We start from a table of 14 crystals that contain phosphorus. The columns give the effective hole mass and density, which were obtained from PBEsol calculations run in VASP. Note the difference in kind here: the mean atomic mass comes from the formula alone, not from the calculations.

| crystal | hole mass (mₑ) | density (g/cm³) | mean atomic mass (u) |
|---|---|---|---|
| Al4Bi2SbP (I-42m) | 0.115 | 5.0 | 85 |
| AlIn3B2Sb3P3 (P31m) | 0.174 | 5.1 | 71 |
| Al3GaIn8P12 (P1) | 0.194 | 4.2 | 60 |
| AlIn3P4 (P3m1) | 0.219 | 4.3 | 62 |
| AlGa2InP4 (Amm2) | 0.230 | 3.9 | 51 |
| ZnSiAsP (P-4) | 0.232 | 4.1 | 50 |
| Ga5InP6 (R3) | 0.243 | 4.3 | 54 |
| Al6Sb2As3P (P31m) | 0.280 | 3.7 | 55 |
| Al6Sb3As2P (Pmm2) | 0.282 | 3.8 | 59 |
| Al2AsP (Ima2) | 0.294 | 3.1 | 40 |
| Al6SbAsP4 (Pm) | 0.308 | 3.0 | 40 |
| Al5GaP6 (Cm) | 0.315 | 2.6 | 33 |
| Al5AsP4 (I-4) | 0.325 | 2.6 | 33 |
| Al5SbP4 (I-4) | 0.329 | 2.9 | 38 |

In most rows, the density is lower when the effective hole mass is larger. This is a tendency rather than a strict rule. A departure from this is found for Ga5InP6 and AlGa2InP4. Although the effective hole mass of Ga5InP6 is larger (0.243 mₑ versus 0.230 mₑ), its density is higher (4.3 g/cm³ versus 3.9 g/cm³). The mean density is 4.4 g/cm³ for the 5 crystals that contain indium and 3.4 g/cm³ for those that do not.